For each of 11 point defects in crystals that contain tantalum, the table gives change in volume per atom, maximum atomic spin moment and distance to the site's neighbours. Values are results of PBEsol calculations carried out with GPAW.

```
crystal   crystal structure                      defect  change in volume (%)  max. spin moment of an atom (μB)  mean distance to neighbours (Å)
TaC               rock salt  Mn-doped, cell of 32 atoms                  -1.0                             2.419                           2.1737
TaMnSi                P-62m  As-doped, cell of 27 atoms                   0.5                             0.668                           2.4721
TaMnFe4              P6_3mc                      25% Hf                   1.2                             3.033                           2.7958
TaCu3S4               P-43m  Ni-doped, cell of 32 atoms                  -0.6                             0.588                           2.2738
LuYTa2O8                 C2                     12.5% F                   1.0                             0.402                           2.1134
Ta3NbO10                 Cm                        5% N                   0.6                             0.242                           1.9322
Ta2O5                  Cmmm                       20% P                  16.2                             0.305                           2.4359
TiTa2Co9               P3m1                    11.1% Ru                   2.0                             1.329                           2.3859
K2TaSbO6             P4/mmm                     8.33% N                   1.2                             0.240                           1.9996
TaSiAs               P4/nmm  Mn-doped, cell of 24 atoms                  -1.2                             2.108                           2.6256
TaFe2           cubic Laves  Nb-doped, cell of 24 atoms                  -0.1                             1.384                           2.8231
```

At the upper end of the maximum atomic spin moment range is TaMnFe4 with 25% Hf with 3.033 μB. At the lower end is K2TaSbO6 with 8.33% N with 0.240 μB. In general, the maximum atomic spin moment is larger where the distance to the site's neighbours is larger. The relation is a tendency, not a rule. The tendency does not hold for As-doped TaMnSi compared with Mn-doped TaC. With a larger distance to the site's neighbours (2.4721 Å, against 2.1737 Å for Mn-doped TaC), As-doped TaMnSi has a smaller maximum atomic spin moment, 0.668 μB against 2.419 μB. A mean maximum atomic spin moment of 0.297 μB is found for the 4 crystals that contain oxygen, and one of 1.647 μB for the rest.